### Computed mean nearest-neighbour distance and lattice parameter c for a set of crystals of space group P4/mmm that contain oxygen

The table lists the mean nearest-neighbour distance and lattice parameter c of 6 crystals of space group P4/mmm that contain oxygen, calculated with vdW-DF-cx in VASP 6.6.1.

```
crystal    mean nearest-neighbour distance (Å)   c (Å)
TaInPb2O6                                2.157  8.2817
TaInSn2O6                                2.148  8.2456
Ca2TaInO6                                2.124  8.1987
TaInGe2O6                                2.119  8.1551
SrCaTi2O6                                2.093  7.7571
VGaPb2O6                                 2.047  7.7805
```

TaInPb2O6 has the largest mean nearest-neighbour distance in the table, 2.157 Å. The smallest is that of VGaPb2O6, 2.047 Å. Crystals with a larger lattice parameter c tend to have a larger mean nearest-neighbour distance. The trend does not hold for VGaPb2O6 relative to SrCaTi2O6: lattice parameter c 7.7805 Å against 7.7571 Å, mean nearest-neighbour distance 2.047 Å against 2.093 Å. The crystal with the larger lattice parameter c thus has the smaller mean nearest-neighbour distance.